Degree of spin polarisation near the Fermi level, net spin moment per atom and density of states near the Fermi level of crystals that contain platinum

Here you will find calculated values of the degree of spin polarisation near the Fermi level, net spin moment per atom and density of states near the Fermi level for 10 crystals that contain platinum. The calculations were done with PBEsol in SIESTA. Before these calculations, all structures were relaxed with a different method, r2SCAN.

```
crystal       structure  degree of spin polarisation (%)  net moment per atom (μB)  DOS within 0.2 eV of the Fermi level (states/eV per atom)
Al3CoNiPt          Amm2                             17.7                       0.1                                                        0.6
Ni4PdPt2            R3m                             72.0                       0.5                                                        1.7
Co4PtGe           P-6m2                             57.8                       1.0                                                        1.3
GaFe2Pt           F-43m                             20.3                       1.3                                                        0.5
Fe3Pt        Cu3Au type                             67.4                       2.2                                                        1.1
Fe2NiPt5         I4/mmm                             49.6                       1.1                                                        1.0
Fe2CoPt5         I4/mmm                             38.7                       1.3                                                        0.8
MnCo5Pt2         I4/mmm                             48.4                       1.6                                                        1.2
Fe2PtPb           F-43m                             18.2                       1.4                                                        0.6
Fe2CoNi3Pt2        Pmmm                             46.2                       1.3                                                        0.7
```

Looking at the degree of spin polarisation near the Fermi level and the density of states near the Fermi level side by side, the two tend to rise together. Compare GaFe2Pt with Al3CoNiPt. Although GaFe2Pt has the higher degree of spin polarisation near the Fermi level (20.3 %, against 17.7 % for Al3CoNiPt), its density of states near the Fermi level of 0.5 states/eV per atom is lower than the 0.6 states/eV per atom of Al3CoNiPt.